Listed below are 11 crystals that contain tellurium together with their formation energy, mean nearest-neighbour distance and density. These values were obtained from SevenNet-0 calculations in SevenNet. The values of mean atomic mass were taken from the formulas and are not outputs of the calculations.

| crystal | formation energy (eV/atom) | mean nearest-neighbour distance (Å) | density (g/cm³) | mean atomic mass (u) |
|---|---|---|---|---|
| LiTe2O6 (Fd-3m) | -1.0204 | 2.12 | 4.20 | 39.79 |
| Cd5Te3Se2 (Cm) | -0.5356 | 2.77 | 5.43 | 110.28 |
| Zn8Te3Se3S2 (Pmm2) | -0.4383 | 2.51 | 5.70 | 75.43 |
| CdSnTeSe (Ima2) | -0.3385 | 2.83 | 6.11 | 109.42 |
| BaMgCdTeO6 (F-43m) | -1.7917 | 2.14 | 6.29 | 49.76 |
| LaTe (rock salt) | -1.6040 | 3.24 | 6.48 | 133.25 |
| Hg8Te3Se2S3 (P4mm) | 0.0924 | 2.77 | 6.61 | 140.10 |
| Ag4Te6CO (P-62m) | 0.2071 | 2.46 | 6.64 | 102.09 |
| CdHg3Te2S2 (Cmm2) | -0.2311 | 2.68 | 6.78 | 129.19 |
| TlAgTe (Pnma) | -0.2478 | 3.03 | 8.39 | 146.62 |
| Lu8Te (P-62m) | -0.2589 | 3.22 | 9.77 | 169.71 |

Of the crystals in the table, LaTe has the largest mean nearest-neighbour distance, at 3.24 Å, and LiTe2O6 has the smallest, at 2.12 Å. As a rule, though not without exceptions, the crystals with the higher mean atomic mass are also those with the larger mean nearest-neighbour distance. This does not hold for CdHg3Te2S2 and CdSnTeSe. The mean atomic mass is 129.19 u for CdHg3Te2S2 and 109.42 u for CdSnTeSe, whereas the mean nearest-neighbour distance is 2.68 Å for CdHg3Te2S2 and 2.83 Å for CdSnTeSe, so that the mean nearest-neighbour distance of CdHg3Te2S2 is smaller.